**Minimum optical phonon frequency and lattice parameter b in crystals of space group P-1**

For 7 crystals of space group P-1, the minimum optical phonon frequency and lattice parameter b given below were obtained from SevenNet-0+D3(BJ) calculations performed in SevenNet 0.13.0.

| crystal | min. optical phonon at Γ (cm⁻¹) | b (Å) |
|---|---|---|
| LiAgAu2I8 | -62.61 | 7.18 |
| LiAgAu2Br8 | 14.19 | 6.70 |
| LiAgAu2Cl8 | 18.80 | 6.46 |
| Bi3AsO7 | 43.75 | 6.95 |
| TaBi3O7 | 46.69 | 6.85 |
| CuPbH12N2O6 | 77.12 | 5.67 |
| CuSiH12N2O6 | 112.07 | 5.15 |

The minimum optical phonon frequency of CuSiH12N2O6, 112.07 cm⁻¹, is the highest minimum optical phonon frequency in the set. At the other end lies LiAgAu2I8, with -62.61 cm⁻¹. A larger lattice parameter b generally goes with a lower minimum optical phonon frequency in this set. The tendency does not hold for Bi3AsO7 relative to LiAgAu2Br8: with 6.95 Å against 6.70 Å, Bi3AsO7 has the larger lattice parameter b, but its minimum optical phonon frequency of 43.75 cm⁻¹ is higher than that of LiAgAu2Br8, 14.19 cm⁻¹. For the 4 crystals that contain oxygen, the minimum optical phonon frequency averages 69.91 cm⁻¹. The other crystals average -9.87 cm⁻¹. Along LiAgAu2Cl8 18.80 cm⁻¹, LiAgAu2Br8 14.19 cm⁻¹, LiAgAu2I8 -62.61 cm⁻¹, where one element descends its group in the periodic table, every step lowers the minimum optical phonon frequency.

The phonon frequencies in the table follow the usual convention: an imaginary frequency is reported as a negative number. A structure with such a frequency is not stable in this form.